# Calculated transverse speed of sound and lattice parameter a for crystals of the Cu3Au type

I ran PBE calculations in CP2K 2026.2 for 12 crystals of the Cu3Au type, and the table gives their transverse speed of sound and lattice parameter a.

| crystal | transverse speed of sound (km/s) | a (Å) |
|---|---|---|
| ScIn3 | 1.7 | 4.55 |
| LaSn3 | 1.8 | 4.86 |
| YIn3 | 1.9 | 4.66 |
| PdPt3 | 1.9 | 3.96 |
| LaPd3 | 2.2 | 4.25 |
| LuPd3 | 2.2 | 4.09 |
| Cu3Pd | 2.3 | 3.73 |
| ScPd3 | 2.6 | 4.01 |
| Ni3Ge | 3.1 | 3.59 |
| TaRu3 | 3.1 | 3.89 |
| HfAl3 | 3.1 | 4.09 |
| TaIr3 | 3.2 | 3.91 |

Where the transverse speed of sound is higher, the lattice parameter a is mostly smaller. The tendency does not hold for HfAl3 and Cu3Pd. With 3.1 km/s against 2.3 km/s, HfAl3 has the higher transverse speed of sound, but its lattice parameter a, 4.09 Å, is larger than that of Cu3Pd, 3.73 Å. Of the crystals in the table, TaIr3 has the highest transverse speed of sound, at 3.2 km/s, and ScIn3 has the lowest transverse speed of sound, at 1.7 km/s.